## Calculated density, formation energy, mean nearest-neighbour distance and effective electron mass for crystals of three elements

For 11 crystals of three elements, the table gives the density, formation energy, mean nearest-neighbour distance and effective electron mass as calculated with rev-vdW-DF2 using VASP.

| crystal | structure | density (g/cm³) | formation energy (eV/atom) | mean nearest-neighbour distance (Å) | electron mass (mₑ) |
|---|---|---|---|---|---|
| Ge3SnBr8 | P-6m2 | 4.1 | -0.74 | 2.902 | 1.1 |
| HfSn4Se10 | P-3m1 | 6.1 | -0.54 | 2.729 | 0.4 |
| Sn2Se3S | Pc | 5.5 | -0.38 | 2.673 | 0.3 |
| Sn4SeS3 | Pm | 5.3 | -0.56 | 2.671 | 0.2 |
| AlIn7Se8 | Cm | 5.2 | -0.51 | 2.626 | 0.1 |
| WMo3Se8 | P-6m2 | 7.4 | -0.65 | 2.541 | 0.6 |
| W4TeS7 | R3m | 7.8 | -0.84 | 2.443 | 0.6 |
| Pb2OF2 | C2/m | 7.6 | -1.93 | 2.253 | 0.5 |
| Ba2Cu2O3 | C2/m | 5.1 | -1.84 | 2.001 | 0.9 |
| Ge3Sb2O9 | P6_3/m | 4.8 | -1.66 | 1.797 | 1.0 |
| B6PN5 | R32 | 2.2 | -0.89 | 1.500 | 0.7 |

Where the effective electron mass is larger, the formation energy is usually lower. Ge3SnBr8 has a larger effective electron mass than Pb2OF2 (1.1 mₑ against 0.5 mₑ). Its formation energy, at -0.74 eV/atom, is nevertheless higher than the -1.93 eV/atom of Pb2OF2.

Crystals that contain selenium, 5 in number, average 0.3 mₑ in effective electron mass. The remaining ones average 0.8 mₑ. The effective electron mass ranges from 0.1 mₑ for AlIn7Se8 to 1.1 mₑ for Ge3SnBr8.